Below are 10 point defects in crystals that contain manganese with their maximum shift of a host atom, outward shift of the neighbours and defect formation energy. Each value was computed in GPAW 26.7.0 at the PBE level.

| crystal | crystal structure | defect | max. shift of a host atom (Å) | mean outward shift of neighbours (Å) | defect formation energy (eV) |
|---|---|---|---|---|---|
| HfMnBe24 | C2/m | Be vacancy (site 3 of 10), cell of 25 atoms | 0.13 | 0.026 | 1.279 |
| MnCoF4 | Cmm2 | Mn-on-Co antisite, cell of 24 atoms | 0.05 | 0.048 | −1.708 |
| MnSe | R-3m | Mn vacancy, cell of 27 atoms | 0.11 | 0.099 | −0.283 |
| MnCr2S4 | spinel | Mn-on-Cr antisite, cell of 28 atoms | 0.03 | 0.028 | 0.771 |
| MnGaCo2 | Heusler | Mn-on-Ga antisite, cell of 32 atoms | 0.05 | −0.055 | 0.786 |
| Mn6TeSe5 | R32 | Se vacancy (site 2 of 2), cell of 23 atoms | 0.24 | 0.212 | 3.092 |
| MnCO3 | R-3c | C vacancy, cell of 39 atoms | 0.50 | 0.446 | 3.343 |
| MnGa4 | Im-3m | Ga vacancy, cell of 29 atoms | 0.21 | 0.091 | 1.028 |
| Ta4MnS8 | P6_3/mmc | Ta vacancy (site 2 of 2), cell of 25 atoms | 0.19 | 0.077 | 4.591 |
| VMnB4 | Pmmm | Mn vacancy, cell of 23 atoms | 0.06 | −0.034 | 1.029 |

A larger maximum shift of a host atom usually goes with a larger outward shift of the neighbours in this table. The trend fails for the Be vacancy in HfMnBe24 against the Mn-on-Co antisite in MnCoF4. Maximum shift of a host atom: 0.13 Å and 0.05 Å. Outward shift of the neighbours: 0.026 Å and 0.048 Å. The outward shift of the neighbours of the Be vacancy in HfMnBe24 is smaller despite the larger maximum shift of a host atom. Likewise, the Ta vacancy in Ta4MnS8 does not follow the tendency when set against the Mn vacancy in MnSe. Its maximum shift of a host atom is 0.19 Å, while the Mn vacancy in MnSe has 0.11 Å. So the Ta vacancy in Ta4MnS8 has the larger maximum shift of a host atom. Its outward shift of the neighbours of 0.077 Å is still smaller than the 0.099 Å of the Mn vacancy in MnSe. Top of the range in outward shift of the neighbours: the C vacancy in MnCO3, 0.446 Å. Bottom: the Mn-on-Ga antisite in MnGaCo2, −0.055 Å. All defects are taken as neutral. Defect energies refer to exchange of atoms with the pure elements.